## Results for point defects in crystals that contain oxygen: maximum shift of a host atom, outward shift of the neighbours and maximum gap near the Fermi level

Calculations with r2SCAN in VASP have given us the maximum shift of a host atom, outward shift of the neighbours and maximum gap near the Fermi level of 7 point defects in crystals that contain oxygen, which are set out in the table below.

| crystal | crystal structure | defect | max. shift of a host atom (Å) | mean outward shift of neighbours (Å) | max. gap near the Fermi level (eV) |
|---|---|---|---|---|---|
| MgZn3O4 | Pm-3m | Mg-on-Zn antisite, cell of 32 atoms | 0.03 | −0.02 | 1.98 |
| K2TaNbO6 | Fm-3m | Ta vacancy, cell of 39 atoms | 0.12 | 0.12 | 1.38 |
| Sc2AsPO8 | I-4m2 | As-on-Sc antisite (site 2 of 2), cell of 36 atoms | 0.17 | 0.03 | 3.61 |
| La2TaNbO8 | P2 | O vacancy (site 4 of 4), cell of 23 atoms | 0.30 | −0.15 | 2.87 |
| LaGaO3 | R-3c | La-on-Ga antisite, cell of 30 atoms | 0.66 | 0.23 | 4.25 |
| ZrTi2Pb3O9 | Pm | Pb vacancy (8-fold site), cell of 29 atoms | 0.72 | 0.22 | 1.51 |
| TaAgO3 | R-3c | Ta vacancy, cell of 39 atoms | 1.01 | 0.17 | 1.76 |

Knowing the maximum gap near the Fermi level of a crystal in this table tells us little about its outward shift of the neighbours. The maximum gap near the Fermi level ranges from 1.38 eV for the Ta vacancy in K2TaNbO6 up to 4.25 eV for the La-on-Ga antisite in LaGaO3.